Calculated formation energy and mean nearest-neighbour distance are given for 13 crystals that contain aluminium, using HSE06 as implemented in VASP 6.6.1.

| crystal | formation energy (eV/atom) | mean nearest-neighbour distance (Å) |
|---|---|---|
| YAl2Cu3O6 (C2/m) | −2.263 | 1.90 |
| AlCoNO (Pmc2_1) | −1.614 | 1.87 |
| Mg2AlCuS4 (I-42m) | −1.252 | 2.32 |
| Li2AlGaSe4 (I-4) | −1.149 | 2.44 |
| AlPt (CsCl type) | −1.103 | 2.65 |
| AlGaTeS2 (Cc) | −0.838 | 2.34 |
| AlCd2AgSe4 (I-42m) | −0.768 | 2.50 |
| AlGaRu (Fdd2) | −0.741 | 2.56 |
| Sc2AlGa4InAs8 (Pm) | −0.570 | 2.49 |
| Al2Ga3As5 (Imm2) | −0.538 | 2.46 |
| AlCuTe2 (I-42d) | −0.513 | 2.61 |
| AlGaCu2Te4 (Pc) | −0.471 | 2.61 |
| AlGaAg2Te4 (Pc) | −0.452 | 2.68 |

Where the mean nearest-neighbour distance is larger, the formation energy is usually higher too. Compared with Al2Ga3As5, AlPt has a larger mean nearest-neighbour distance (2.65 Å versus 2.46 Å) and yet a lower formation energy (−1.103 eV/atom versus −0.538 eV/atom). The largest mean nearest-neighbour distance in the table belongs to AlGaAg2Te4 (2.68 Å), the smallest to AlCoNO (1.87 Å).